## Results for films with (010) faces that contain molybdenum: surface energy and mean nearest-neighbour distance

For 8 films with (010) faces that contain molybdenum, I calculated the surface energy and mean nearest-neighbour distance with LDA, using VASP. The values are collected below.

| crystal | crystal structure | film | surface energy (J/m²) | mean nearest-neighbour distance (Å) |
|---|---|---|---|---|
| TiZnMoO6(010) | Cm | 5.5 Å | 0.825 | 1.81 |
| TiMoSi2(010) | P2_1/m | 5.9 Å | 2.273 | 2.42 |
| W2MoSi5Ge(010) | Fmm2 | 13.6 Å | 2.669 | 2.53 |
| TaMo4(010) | Fmmm | 4.5 Å | 3.026 | 2.54 |
| WMo(010) | Cmmm | 9.0 Å | 3.440 | 2.64 |
| W3Mo(010) | Cmmm | 8.9 Å | 3.506 | 2.65 |
| TiTaNbMo3(010) | Cmm2 | 6.8 Å | 2.813 | 2.67 |
| NbWMo(010) | Fmm2 | 11.2 Å | 3.159 | 2.69 |

TiZnMoO6(010) shows the smallest mean nearest-neighbour distance (1.81 Å), and NbWMo(010) the largest (2.69 Å). Crystals with a higher surface energy tend to have a larger mean nearest-neighbour distance as well, although the trend is not strict. This does not hold for WMo(010) and TiTaNbMo3(010). Although the surface energy of WMo(010) is higher (3.440 J/m² compared with 2.813 J/m²), its mean nearest-neighbour distance is smaller (2.64 Å compared with 2.67 Å).